Data set of crystals of the CsCl type with volumes per atom

With PBE in VASP, the volumes per atom were calculated for 10 crystals of the CsCl type. The table collects the results. No calculation is needed for the mean atomic mass, which follows from the formula alone.

```
crystal	volume per atom (Å³)	mean atomic mass (u)
SrTl	34.82	146.00
CaTl	29.71	122.23
MgTl	25.12	114.34
RhSb	18.28	112.34
IrP	13.78	111.60
YRh	20.22	95.91
GaNi	12.44	64.21
ZrF	15.08	55.11
LiSc	21.21	25.95
BF	10.96	14.90
```

Sorting by mean atomic mass brings out a trend: the volume per atom is mostly larger where the mean atomic mass is higher, even if not in every case. Not every pair follows this. IrP has a higher mean atomic mass than LiSc, 111.60 u against 25.95 u, yet its volume per atom is smaller: 13.78 Å³ against 21.21 Å³. Of the entries, 3 contain thallium. Their mean volume per atom is 29.88 Å³, while the remaining crystals average 16.00 Å³. At the top end of the volume per atom range stands SrTl with 34.82 Å³. The bottom end is BF with 10.96 Å³.